### Crystals of space group P3m1: elastic constant C44 and Young's modulus

Below are 19 crystals of space group P3m1 with their elastic constant C44 and Young's modulus. The values come from calculations with PET-MAD-S 1.6, run in UPET.

```
crystal      C44 (GPa)  Young's modulus (GPa)
ZrHfVN3         179.07                 345.94
Si4SnC5         122.14                 356.01
AlGa2N3         100.70                 293.34
Si4SnC3          88.70                 229.81
Al2CuRh          52.60                 152.07
Ga6SbAs3N2       35.86                  88.69
Al3SbP2          33.70                  92.88
BaCd2TeC         30.85                  66.91
Al4SbAs3         29.72                  89.60
Si3Ge4Pb         29.07                  87.67
AlGa2In3Sb6      20.91                  63.65
In2SbP           19.41                  61.04
AlGaTlSb3        19.08                  56.44
Al2In4Sb5P       18.93                  59.83
MgZnCd4S6        15.59                  48.75
InAg9SnBi        14.96                  45.92
ScAlIn4As6       11.89                  52.19
CdSnTeSe         11.57                  17.06
LiInS2           11.42                  40.94
```

The largest value of the Young's modulus is 356.01 GPa, for Si4SnC5. The smallest is 17.06 GPa, for CdSnTeSe. The Young's modulus and the elastic constant C44 tend to rise together. A higher Young's modulus mostly goes with a higher elastic constant C44. Compare Si4SnC5 and ZrHfVN3. Si4SnC5 has a higher Young's modulus, 356.01 GPa against 345.94 GPa. Yet its elastic constant C44 is lower, 122.14 GPa against 179.07 GPa. Split the table into the 3 crystals that contain nitrogen and the rest. The mean Young's modulus is 242.66 GPa for the first group and 95.05 GPa for the second.